Calculated volume per atom, lattice parameter c and effective hole mass of crystals of space group C2 that contain nitrogen

The volume per atom, lattice parameter c and effective hole mass of 10 crystals of space group C2 that contain nitrogen appear in the table that follows. They come from calculations with r2SCAN, carried out in the unnamed plane-wave code.

```
crystal,volume per atom (Å³),c (Å),hole mass (mₑ)
YAl4GaN6,9.60,5.19,0.58
Sc4AlGaN6,10.57,5.36,0.48
YSc2Al2GaN6,10.70,5.43,0.47
YSc3Al2N6,11.01,5.50,0.42
Sc4AlInN6,11.10,5.44,0.56
YSc3AlGaN6,11.36,5.41,0.50
YSc4GaN6,11.68,5.56,0.41
Y2Sc3AlN6,12.12,5.56,0.43
YSc4InN6,12.14,5.64,0.48
Ga3In2N5,12.91,7.38,0.27
```

The effective hole mass is largest for YAl4GaN6 (0.58 mₑ) and smallest for Ga3In2N5 (0.27 mₑ). The lattice parameter c and the effective hole mass broadly move in opposite directions: the crystals with a larger lattice parameter c are, for the most part, those with a smaller effective hole mass. Compare YSc4InN6 with YSc3Al2N6: YSc4InN6 has the larger lattice parameter c, 5.64 Å as against 5.50 Å, and yet its effective hole mass (0.48 mₑ) is larger than that of YSc3Al2N6 (0.42 mₑ). A further case runs against the trend. For Sc4AlInN6 the lattice parameter c is 5.44 Å and for Sc4AlGaN6 it is 5.36 Å, so Sc4AlInN6 has the larger lattice parameter c. Even so, the effective hole mass of Sc4AlInN6, 0.56 mₑ, is larger than the 0.48 mₑ of Sc4AlGaN6. The 7 crystals that contain aluminium have a mean effective hole mass of 0.49 mₑ, while the others average 0.39 mₑ.